Calculated density and volume per atom for crystals that contain aluminium

Here we have 9 crystals that contain aluminium, and for each one the density and volume per atom were calculated with PBE, using VASP 6.6.1. PBE usually gives volumes slightly larger than measured, and so densities that are slightly too low.

| crystal | density (g/cm³) | volume per atom (Å³) |
|---|---|---|
| Al2O3 (R32) | 3.69 | 9.2 |
| AlB3P4 (I4/mmm) | 3.16 | 12.0 |
| Al3Ga5In2Tl2N12 (P1) | 6.55 | 13.1 |
| Al2Cu (P-3m1) | 4.40 | 14.8 |
| Al3Pd (Cmc2_1) | 4.71 | 16.5 |
| Na3AlO3 (P6mm) | 1.79 | 19.1 |
| CaAl4O (P4/mmm) | 2.28 | 19.9 |
| Al3As (P4/mmm) | 3.20 | 20.2 |
| AlHg (zinc blende) | 6.56 | 28.8 |

If you run down the column, AlHg has the highest density at 6.56 g/cm³, and Na3AlO3 has the lowest at 1.79 g/cm³. Knowing the volume per atom of a crystal here doesn't tell you much about its density, since the two aren't related in any obvious way. It helps to remember that density is the mean atomic mass over the volume per atom, and if the mass is in u and the volume in Å³, a factor of 1.6605 turns the result into g/cm³.